Screening of crystals that contain phosphorus: formation energies

Listed below are the formation energies of 7 crystals that contain phosphorus, as obtained from calculations at the RPA@r2SCAN level with VASP. Prior to these calculations, all structures were relaxed with r2SCAN. The mean atomic mass given in the table is not a calculated quantity. It follows directly from the chemical formula.

```
crystal   structure  formation energy (eV/atom)  mean atomic mass (u)
Ga2AsP          R3m                      -0.474                    61
MoP2         Cmc2_1                      -0.551                    53
Al2AsP          R3m                      -0.729                    40
SrPH            R3m                      -0.869                    40
AlB2SbP2       P3m1                      -0.124                    39
CaFePF       P4/nmm                      -2.038                    36
B6SbP5         P31m                      -0.325                    28
```

For the crystals listed, mean atomic mass and formation energy appear to be unrelated, at least in any clear way. The formation energy ranges from -2.038 eV/atom for CaFePF to -0.124 eV/atom for AlB2SbP2.